### Values of mean nearest-neighbour distance and net spin moment per atom in crystals that contain copper

This entry gives the calculated mean nearest-neighbour distance and net spin moment per atom for 9 crystals that contain copper, obtained with PBEsol in the unnamed plane-wave code. The formula of each crystal fixes its mean atomic mass, so this column is not a calculated result.

\begin{tabular}{lrrrr}
\hline
crystal & structure & mean nearest-neighbour distance (Å) & net moment per atom (μB) & mean atomic mass (u) \\
\hline
MgCoCu2O4 & Cm & 1.9081 & 0.0 & 34.3 \\
Cu4SiGeO8 & I-4 & 1.7709 & 0.2 & 34.5 \\
CuGeO3 & R-3 & 1.9049 & 0.2 & 36.8 \\
MnCuO2 & I4\_122 & 1.9182 & 0.8 & 37.6 \\
CdCu2SnO4 & P-3m1 & 1.8941 & 0.1 & 52.8 \\
TiCo2Cu & P3m1 & 2.4642 & 0.7 & 57.3 \\
MnCu4Sn & R3m & 2.5561 & 0.0 & 71.3 \\
CeCu2SiGe & I4mm & 2.5164 & 0.0 & 73.6 \\
Co2CuPt & Cm & 2.4888 & 0.9 & 94.1 \\
\hline
\end{tabular}

Among the crystals that contain cobalt, 3 in number, the net spin moment per atom averages 0.5 μB. Among the rest it averages 0.2 μB. In these crystals, the mean atomic mass does not follow the net spin moment per atom in any clear way.